For 16 fluorine-doped crystals, the distance to the site's neighbours and change in volume per atom were calculated with PET-OMAD-S, using UPET 0.3.1. The table collects the results.

```json
[
  {"crystal": "Cu2O", "crystal structure": "Pn-3m", "defect": "F-doped, cell of 24 atoms", "mean distance to neighbours (Å)": 2.00, "change in volume (%)": 2.858},
  {"crystal": "MoN", "crystal structure": "P6_3/mmc", "defect": "F-doped, cell of 32 atoms", "mean distance to neighbours (Å)": 2.36, "change in volume (%)": 2.137},
  {"crystal": "Mg2ZnO3", "crystal structure": "I4/mmm", "defect": "F-doped, cell of 30 atoms", "mean distance to neighbours (Å)": 2.23, "change in volume (%)": 2.070},
  {"crystal": "Ti2CN", "crystal structure": "R-3m", "defect": "F-doped, cell of 28 atoms", "mean distance to neighbours (Å)": 2.27, "change in volume (%)": 1.361},
  {"crystal": "Hf2Nb2PC2N", "crystal structure": "I4/mmm", "defect": "F-doped, cell of 32 atoms", "mean distance to neighbours (Å)": 2.50, "change in volume (%)": 1.298},
  {"crystal": "ZnSiH6", "crystal structure": "Imma", "defect": "F-doped, cell of 32 atoms", "mean distance to neighbours (Å)": 1.71, "change in volume (%)": 1.259},
  {"crystal": "Nb2Cr2CN", "crystal structure": "P4mm", "defect": "F-doped, cell of 24 atoms", "mean distance to neighbours (Å)": 2.28, "change in volume (%)": 1.210},
  {"crystal": "AgO", "crystal structure": "P4_2/mmc", "defect": "F-doped, cell of 32 atoms", "mean distance to neighbours (Å)": 2.24, "change in volume (%)": 1.135},
  {"crystal": "LuH2", "crystal structure": "fluorite", "defect": "F-doped, cell of 24 atoms", "mean distance to neighbours (Å)": 2.21, "change in volume (%)": 1.119},
  {"crystal": "CdO", "crystal structure": "rock salt", "defect": "F-doped, cell of 32 atoms", "mean distance to neighbours (Å)": 2.44, "change in volume (%)": 1.058},
  {"crystal": "ZrHfCO", "crystal structure": "R3m", "defect": "F-doped, cell of 28 atoms", "mean distance to neighbours (Å)": 2.45, "change in volume (%)": 1.024},
  {"crystal": "RuO2", "crystal structure": "P4_2/mnm", "defect": "F-doped, cell of 24 atoms", "mean distance to neighbours (Å)": 2.07, "change in volume (%)": 0.904},
  {"crystal": "KTaO3", "crystal structure": "cubic perovskite", "defect": "F-doped, cell of 35 atoms", "mean distance to neighbours (Å)": 2.20, "change in volume (%)": 0.782},
  {"crystal": "WC", "crystal structure": "WC type", "defect": "F-doped, −1.5% biaxial strain in the (0001) plane, cell of 36 atoms", "mean distance to neighbours (Å)": 2.27, "change in volume (%)": 0.744},
  {"crystal": "TaNb3C2", "crystal structure": "P3m1", "defect": "F-doped, cell of 24 atoms", "mean distance to neighbours (Å)": 2.32, "change in volume (%)": 0.438},
  {"crystal": "HfWO5", "crystal structure": "Pm", "defect": "F-doped, cell of 28 atoms", "mean distance to neighbours (Å)": 2.01, "change in volume (%)": -1.036}
]
```

- The largest distance to the site's neighbours belongs to F-doped Hf2Nb2PC2N (2.50 Å), the smallest distance to the site's neighbours to F-doped ZnSiH6 (1.71 Å).
- For these crystals, the change in volume per atom and the distance to the site's neighbours appear unrelated.
- For the distance to the site's neighbours, the mean is 2.35 Å over the 6 crystals that contain carbon and 2.15 Å over all others.